Listed below are 16 crystals that contain sulfur with their density, volume per atom and band gap. All values were computed with PBE using CP2K.

```
crystal	structure	density (g/cm³)	volume per atom (Å³)	band gap (eV)
Li3SeS2	P4/mmm	2.820	16.09	0.0
Mg2SeS	P-4m2	2.595	25.54	2.5
CuInS2	R3m	4.938	20.38	0.0
ZnPb2S3	P3m1	5.347	29.81	0.8
GeSnS4	Cmmm	3.913	22.60	0.0
Cs2Y2S3O	Pm	4.195	27.50	2.0
ZrHfS3O	Amm2	5.355	19.74	0.0
ZrCuAgS3	Cmcm	5.271	18.84	0.5
Zn2Cd2SeS3	P3m1	4.568	24.11	1.1
SnPb4S5	I4/mmm	6.773	27.16	0.2
Ni2Pd2Te2SeS	P3m1	7.748	18.66	0.0
Zn7CdS8	P3m1	4.091	20.97	1.5
Tl3AsSe2S	Cm	6.679	31.19	0.9
Ca2SeS	P-6m2	2.578	30.78	2.7
Cs2Pd2PtS4	Fmmm	5.143	28.77	1.2
TiS	NiAs type	4.468	14.85	0.0
```

- Cs2Y2S3O (volume per atom 27.50 Å³) and SnPb4S5 (volume per atom 27.16 Å³) are nearly equal in volume per atom but not in band gap, which is 2.0 eV for Cs2Y2S3O and 0.2 eV for SnPb4S5.
- The table shows a broad positive relation between volume per atom and band gap: a larger volume per atom usually accompanies a larger band gap.
- The trend does not hold for Tl3AsSe2S relative to Mg2SeS: volume per atom 31.19 Å³ against 25.54 Å³, band gap 0.9 eV against 2.5 eV. The crystal with the larger volume per atom thus has the smaller band gap.
- Comparison of ZnPb2S3 with Zn7CdS8 gives a further exception. For volume per atom, ZnPb2S3 gives 29.81 Å³ and Zn7CdS8 gives 20.97 Å³, so ZnPb2S3 has the larger volume per atom. For band gap, ZnPb2S3 gives 0.8 eV and Zn7CdS8 gives 1.5 eV, so the band gap of ZnPb2S3 is smaller.

Band gaps calculated with PBE are usually smaller than measured ones. As a rule, PBE slightly overestimates volumes and so slightly underestimates densities.